All lattice parameter b and volume per atom values for the 14 crystals of space group P2/m that contain selenium below were calculated in GPAW at the PBE+D3(BJ) level.

```
crystal	b (Å)	volume per atom (Å³)
TiPtSe4	3.6433	20.68
HfTeSe	3.7895	26.57
ZrPtTe2Se2	3.7958	24.49
VBiSe4	3.6355	23.13
ZrTiSn2Se8	3.7023	24.18
TaSnSe4	3.6224	24.15
ZrTiTe2Se2	3.6756	24.60
Sc4Te3Se3	3.9337	25.74
Bi2SeS2	4.0501	26.32
GeSeS	3.5044	20.82
TaGaSe4	3.5293	22.34
NbGaSe4	3.5032	22.00
Bi4Te5Se	4.3296	32.82
ZrPt3Se8	3.7504	21.30
```

Of all the crystals in the table, Bi4Te5Se shows the largest volume per atom (32.82 Å³) and TiPtSe4 the smallest (20.68 Å³). The lattice parameter b and the volume per atom tend to rise together: where the lattice parameter b is larger, the volume per atom is mostly larger too. This is not without exceptions. ZrPt3Se8, whose lattice parameter b of 3.7504 Å is larger than that of TaSnSe4 (3.6224 Å), has a volume per atom of 21.30 Å³, which is smaller than the 24.15 Å³ of TaSnSe4. For the 5 crystals that contain tellurium, the mean volume per atom comes to 26.84 Å³, and for the others to 22.77 Å³.

The calculations do not establish that each of these crystals can be made, and some of them have so far existed only on paper.